Crystals that contain tantalum: calculated volume per atom and density

Using VASP with r2SCAN, volume per atom and density were calculated for 14 crystals that contain tantalum. The table gives the results.

```json
[
  {"crystal": "TiTaWN3", "structure": "Pm", "volume per atom (Å³)": 10.2, "density (g/cm³)": 12.3},
  {"crystal": "TaNb2CN2", "structure": "Amm2", "volume per atom (Å³)": 11.0, "density (g/cm³)": 10.2},
  {"crystal": "KLiTaNbO6", "structure": "R3", "volume per atom (Å³)": 12.4, "density (g/cm³)": 5.6},
  {"crystal": "ScTaO4", "structure": "Cmc2_1", "volume per atom (Å³)": 12.7, "density (g/cm³)": 6.3},
  {"crystal": "Lu2TaNbO8", "structure": "Immm", "volume per atom (Å³)": 12.9, "density (g/cm³)": 8.1},
  {"crystal": "TiTaCu6", "structure": "Pmm2", "volume per atom (Å³)": 12.9, "density (g/cm³)": 9.8},
  {"crystal": "KBaTa2O6", "structure": "Fm-3m", "volume per atom (Å³)": 13.3, "density (g/cm³)": 7.9},
  {"crystal": "TiTa3Nb2C3", "structure": "Cm", "volume per atom (Å³)": 13.8, "density (g/cm³)": 10.9},
  {"crystal": "NaTaSO2", "structure": "P4/mmm", "volume per atom (Å³)": 15.3, "density (g/cm³)": 5.8},
  {"crystal": "TaRuWMo", "structure": "F-43m", "volume per atom (Å³)": 15.7, "density (g/cm³)": 14.9},
  {"crystal": "TaW2Mo", "structure": "Pmmm", "volume per atom (Å³)": 16.3, "density (g/cm³)": 16.4},
  {"crystal": "TaAl", "structure": "Cmmm", "volume per atom (Å³)": 16.5, "density (g/cm³)": 10.4},
  {"crystal": "TiTa", "structure": "P4/mmm", "volume per atom (Å³)": 17.6, "density (g/cm³)": 10.8},
  {"crystal": "TaTl3S4", "structure": "I-43m", "volume per atom (Å³)": 29.0, "density (g/cm³)": 6.6}
]
```

The volume per atom ranges from 10.2 Å³ for TiTaWN3 to 29.0 Å³ for TaTl3S4. No clear relation between density and volume per atom shows up in this table. Density follows from two numbers: mean atomic mass in u and volume per atom in Å³. Their ratio times 1.6605 is the density in g/cm³.

Calculations of this kind do not show whether all of these crystals can be made. Some exist only on paper.